**Table of change in volume per atom, density of states near the Fermi level, substitution energy and distance to the site's neighbours for point defects in crystals that contain niobium**

I calculated the change in volume per atom, density of states near the Fermi level, substitution energy and distance to the site's neighbours of 7 point defects in crystals that contain niobium with PBEsol, using VASP 6.6.1, and the values are collected in the table below.

```
crystal	crystal structure	defect	change in volume (%)	DOS within 0.4 eV of the Fermi level (states/eV per atom)	substitution energy (eV)	mean distance to neighbours (Å)
Nb3Al	Pm-3n	Hf-doped, cell of 32 atoms	0.744	1.2	0.09	3.0181
NbSbTe4	P2/m	Mo-doped, cell of 24 atoms	-1.171	0.5	0.99	2.7320
Ti2NbN3	I4/mmm	Mo-doped, cell of 30 atoms	-0.491	0.4	1.68	2.1573
TaNbCN	Amm2	Bi-doped, cell of 24 atoms	4.146	0.3	6.57	2.3348
NbB2	P6/mmm	Hf-doped, +1.2% biaxial strain in the (0001) plane, cell of 24 atoms	0.612	0.3	-0.93	2.4481
TaNb3N4	Cm	O-doped, cell of 24 atoms	0.128	0.1	-0.87	2.2350
Ta2NbN3	P3	Hf-doped, cell of 36 atoms	0.346	0.1	-0.90	2.0822
```

For the 4 crystals that contain nitrogen I get a mean density of states near the Fermi level of 0.2 states/eV per atom, against 0.7 states/eV per atom for all the others. As far as I can see, distance to the site's neighbours and density of states near the Fermi level tend to rise together here. An exception I noticed is Bi-doped TaNbCN: its distance to the site's neighbours of 2.3348 Å is above the 2.1573 Å of Mo-doped Ti2NbN3, but its density of states near the Fermi level, 0.3 states/eV per atom, is lower than the 0.4 states/eV per atom I get for Mo-doped Ti2NbN3. All defects here are neutral. I computed their energies with atoms exchanged with the pure elements.